Shear modulus, Debye temperature and elastic constant C12 of crystals of space group P4/mmm

Below are shear modulus, Debye temperature and elastic constant C12 of 10 crystals of space group P4/mmm. None of the values is measured. They were computed in SevenNet with SevenNet-l3i5.

```
crystal     shear modulus (GPa)  elastic Debye temperature (K)  C12 (GPa)
Ti3NbN4                  117.87                         681.99        258
ReW3O12                  114.31                         562.15         42
Ba2TaAlO6                 97.31                         511.02        100
BaSrHf2O6                 96.66                         478.34         81
Ba3HfSn2O9                93.15                         480.79         78
HfWCN                     88.71                         372.73        260
Ca2ZrHfO6                 85.40                         553.71        146
Fe5Co4Pt                  83.88                         420.57        139
V2ZnAl                    39.10                         364.33        107
Sr6GaBiO2                 17.76                         205.73         17
```

The Debye temperature spans from 205.73 K for Sr6GaBiO2 to 681.99 K for Ti3NbN4. The shear modulus and the Debye temperature tend to rise together. Crystals with a higher shear modulus mostly have a higher Debye temperature. BaSrHf2O6 goes against this trend. Its shear modulus is higher than that of Ca2ZrHfO6, 96.66 GPa against 85.40 GPa. Yet its Debye temperature is lower, 478.34 K against 553.71 K.